### Films with (10-10) faces: calculated electron affinity, ionisation energy and band gap

This table holds the electron affinity, ionisation energy and band gap that I calculated for 15 films with (10-10) faces. The calculations were done with PBE in GPAW. Before these calculations, I had relaxed the crystal structures with PBEsol.

| crystal | crystal structure | film | electron affinity (eV) | ionisation energy (eV) | band gap (eV) |
|---|---|---|---|---|---|
| WTeO6(10-10) | R-3 | 5.9 Å | 6.55 | 8.339 | 1.8 |
| SiO2(10-10) | P3_121 | 10.0 Å | 3.59 | 7.607 | 4.0 |
| BeO(10-10) | wurtzite | 9.3 Å | 0.35 | 6.822 | 6.5 |
| ScGa2InO6(10-10) | P-3m1 | 11.5 Å | 4.57 | 6.466 | 1.9 |
| BN(10-10) | wurtzite | 13.2 Å | 2.60 | 6.439 | 3.8 |
| ZnS(10-10) | wurtzite | 9.8 Å | 3.62 | 5.994 | 2.4 |
| Zn2TeS(10-10) | – | 7 Å, S at the surface | 3.98 | 5.904 | 1.9 |
| Zn3Te2S(10-10) | – | 11 Å, S at the surface | 3.95 | 5.389 | 1.4 |
| GaP(10-10) | wurtzite | 6.6 Å | 3.81 | 5.313 | 1.5 |
| SiC(10-10) | P6_3mc | 5.3 Å, H-capped | 1.95 | 5.111 | 3.2 |
| Ga3Sb2As(10-10) | – | 11 Å, As at the surface | 4.16 | 4.767 | 0.6 |
| GaSb(10-10) | – | 11 Å, Sb at the surface | 4.02 | 4.458 | 0.4 |
| PbSnS2(10-10) | R-3m | 8.3 Å | 3.93 | 4.386 | 0.5 |
| ScInN2(10-10) | R-3m | 3.8 Å | 3.93 | 4.377 | 0.4 |
| K2HfSb2S6(10-10) | P-3 | 11.7 Å | 2.40 | 3.922 | 1.5 |

The highest ionisation energy in the table belongs to WTeO6(10-10) (8.339 eV), the lowest to K2HfSb2S6(10-10) (3.922 eV). The band gap and the ionisation energy tend to rise together: a larger band gap usually comes with a higher ionisation energy.

An exception is BN(10-10): its band gap (3.8 eV) is larger than that of WTeO6(10-10) (1.8 eV), yet its ionisation energy (6.439 eV) is lower than that of WTeO6(10-10) (8.339 eV). Likewise, K2HfSb2S6(10-10) does not follow the tendency when compared with GaSb(10-10). With 1.5 eV it has the larger band gap (against 0.4 eV for GaSb(10-10)), while its ionisation energy is lower than that of GaSb(10-10), at 3.922 eV versus 4.458 eV.